Calculated values of surface energy and work function follow for 7 films with (010) faces that contain gallium. Method: PBEsol. Program: VASP 6.6.1.

```
crystal,crystal structure,film,surface energy (J/m²),work function (eV)
Al2Ga3Sb4As(010),Cm,6.4 Å,0.63,4.9
AlGa2Sb3(010),Imm2,6.5 Å,0.57,4.8
AlGa3Sb4(010),Cm,6.5 Å,0.60,4.7
GaIn2Sb2As(010),Imm2,6.6 Å,0.53,4.6
BaScGa8(010),C2/m,6.9 Å,0.67,3.9
NaHfGa8(010),C2/m,9.0 Å,0.67,3.9
Na2GaCoO4(010),C2/m,4.4 Å,1.49,3.4
```

Sorting by work function roughly reverses the order by surface energy. A larger work function mostly means a lower surface energy. Al2Ga3Sb4As(010) and GaIn2Sb2As(010) go against this. Al2Ga3Sb4As(010) has the larger work function (4.9 eV against 4.6 eV), yet its surface energy is higher: 0.63 J/m² against 0.53 J/m².

Al2Ga3Sb4As(010) has the largest work function in the table, at 4.9 eV. Na2GaCoO4(010) has the smallest, at 3.4 eV. Grouped by whether they contain antimony: mean work function is 4.8 eV for the 4 that do and 3.7 eV for those that do not.